### Point defects in crystals that contain carbon: substitution energy and distance to the site's neighbours

The rows hold 19 point defects in crystals that contain carbon. Their substitution energy and distance to the site's neighbours are calculated values, obtained with SevenNet-l3i5 in SevenNet.

| crystal | crystal structure | defect | substitution energy (eV) | mean distance to neighbours (Å) |
|---|---|---|---|---|
| Zr4C3N | Pm-3m | F-doped, cell of 32 atoms | −2.95 | 2.472 |
| Si5SnC6 | P3m1 | Ga-doped, cell of 48 atoms | −1.52 | 2.040 |
| Si3SnC4 | P3m1 | N-doped, cell of 32 atoms | −1.75 | 2.053 |
| Si2CO2 | – | Al-doped, sheet, cell of 20 atoms | −0.87 | 1.878 |
| ZrHf2CN | R3m | P-doped, cell of 35 atoms | 1.75 | 2.482 |
| ZnGeCS | I2_12_12_1 | Sb-doped, cell of 32 atoms | 2.07 | 2.564 |
| Mn3SnC | Pm-3m | B-doped, cell of 35 atoms | 0.37 | 1.999 |
| Hf2TiCN2 | P-3m1 | Sn-doped, cell of 24 atoms | 5.20 | 2.260 |
| Ti3CN2 | P-3m1 | F-doped, cell of 24 atoms | −0.44 | 2.287 |
| C | – | F-doped, sheet, cell of 32 atoms | 4.03 | 2.040 |
| Si6Ge3Sn2C | P1 | Sb-doped, cell of 48 atoms | 0.48 | 2.711 |
| Si5C | P3m1 | As-doped, cell of 24 atoms | 0.03 | 2.386 |
| V2AlC | P6_3/mmc | Zn-doped, cell of 32 atoms | 0.20 | 2.832 |
| HfNbCN | P3m1 | H-doped, cell of 36 atoms | 2.22 | 2.323 |
| Ta3Nb3B4C2 | P-3m1 | P-doped, cell of 36 atoms | −0.13 | 2.473 |
| TaNbC | P3m1 | P-doped, cell of 27 atoms | 1.03 | 2.380 |
| Hf2HC | R-3m | O-doped, cell of 28 atoms | −2.11 | 2.326 |
| TaNb2CN2 | C2 | P-doped, +2.4% biaxial strain in the (100) plane, cell of 24 atoms | 0.48 | 2.410 |
| SiC | P6_3mc | Al-doped, cell of 32 atoms | 0.71 | 1.987 |

At the top for distance to the site's neighbours stands Zn-doped V2AlC, with 2.832 Å. At the bottom stands Al-doped Si2CO2, with 1.878 Å. No clear link between substitution energy and distance to the site's neighbours appears here.

The defects are neutral. Their energies are for atoms exchanged with the pure elements.